**Crystals that contain phosphorus: bulk modulus and elastic constant C13**

Calculations with r2SCAN+D3(BJ) in VASP 6.6.1 gave the bulk modulus and elastic constant C13 listed here. The table holds 7 crystals that contain phosphorus. Mean atomic mass comes from the formula alone. No calculation is needed.

| crystal | mean atomic mass (u) | bulk modulus (GPa) | C13 (GPa) |
|---|---|---|---|
| PI3 (P6_3) | 102.92 | 8.10 | 5 |
| PBr3 (P6_3) | 67.67 | 7.51 | 6 |
| PCl3 (P6_3) | 34.33 | 7.36 | 6 |
| AlSiPS (P3m1) | 29.53 | 38.19 | 11 |
| Mg3P2 (P-3m1) | 26.97 | 69.65 | 33 |
| As3P (R-3m) | 63.93 | 44.66 | 34 |
| In2AsP (P-4m2) | 83.88 | 65.61 | 52 |

Crystals with a higher bulk modulus mostly have a higher elastic constant C13 as well. Compare PI3 with PCl3. PI3 has the higher bulk modulus: 8.10 GPa against 7.36 GPa. Its elastic constant C13 is lower, though: 5 GPa against 6 GPa. The highest elastic constant C13 in the table belongs to In2AsP. The lowest belongs to PI3.